Listed below are the calculated band gap and c/a ratio of 9 crystals that contain thallium. The calculations were done with PBEsol in the unnamed code.

```
crystal     structure  band gap (eV)    c/a
Tl2GeF6         P-3m1            4.7  0.839
AlTlF4         P4/mmm            4.2  1.733
KTlS2            R-3m            0.9  5.449
ScTlO2           R-3m            0.8  5.946
Tl2HgSiSe4      I-42m            0.6  0.843
TlInTe2        I4/mcm            0.3  0.849
TlGaTe2        I4/mcm            0.2  0.810
TlBiS2           R-3m            0.1  5.311
TlSe           I4/mcm            0.0  0.877
```

We find no clear connection between the band gap and the c/a ratio for these crystals. Of all entries, ScTlO2 shows the largest c/a ratio, at 5.946, while TlGaTe2 shows the smallest c/a ratio, at 0.810.